## Crystals of space group P3m1, calculated transverse speed of sound, longitudinal speed of sound, estimated Vickers hardness and minimum optical phonon frequency

The table below lists the transverse speed of sound, longitudinal speed of sound, estimated Vickers hardness and minimum optical phonon frequency of 10 crystals of space group P3m1, calculated with PET-OMat-S in UPET.

```
crystal      transverse speed of sound (km/s)  longitudinal speed of sound (km/s)  estimated Vickers hardness (GPa)  min. optical phonon at Γ (cm⁻¹)
In6SbAs5                                2.096                                3.81                                 4                               25
Ga4In2As3P3                             2.676                                4.71                                 5                               31
SiSn2                                   2.361                                4.08                                 4                               34
Ge4SnC                                  2.245                                4.22                                 4                               42
Si14GeC                                 4.719                                7.99                                 9                               52
AlGa2As3                                2.939                                5.01                                 6                               55
Al4GaIn7N12                             3.491                                6.37                                11                               76
Al2AsP                                  3.798                                6.63                                 7                               86
AlGa2PN2                                3.913                                6.85                                10                               99
InAlN2                                  3.717                                6.80                                11                              148
```

Crystals with a higher minimum optical phonon frequency generally had a higher estimated Vickers hardness as well. Ge4SnC and Ga4In2As3P3 went against this trend. Ge4SnC had the higher minimum optical phonon frequency of the two (42 cm⁻¹ against 31 cm⁻¹), yet its estimated Vickers hardness was lower: 4 GPa against 5 GPa.